# Overview of band gap, lattice parameter a and density of states near the Fermi level in crystals with the cubic perovskite structure that contain oxygen

The values below are band gap, lattice parameter a and density of states near the Fermi level of 6 crystals with the cubic perovskite structure that contain oxygen, computed with revPBE as implemented in SIESTA.

| crystal | band gap (eV) | a (Å) | DOS within 0.2 eV of the Fermi level (states/eV per atom) |
|---|---|---|---|
| BaTaO3 | 0.000 | 4.14 | 0.2 |
| SrNbO3 | 0.000 | 4.09 | 0.3 |
| AlInO3 | 0.000 | 3.74 | 0.3 |
| BiFeO3 | 0.000 | 3.91 | 0.5 |
| ScInO3 | 0.000 | 4.09 | 0.5 |
| ScGaO3 | 0.000 | 4.10 | 1.0 |

Sorting by lattice parameter a gives no clear order in density of states near the Fermi level. In lattice parameter a, ScInO3 and ScGaO3 are close, at 4.09 Å and 4.10 Å, yet in density of states near the Fermi level they are well apart, at 0.5 states/eV per atom and 1.0 states/eV per atom.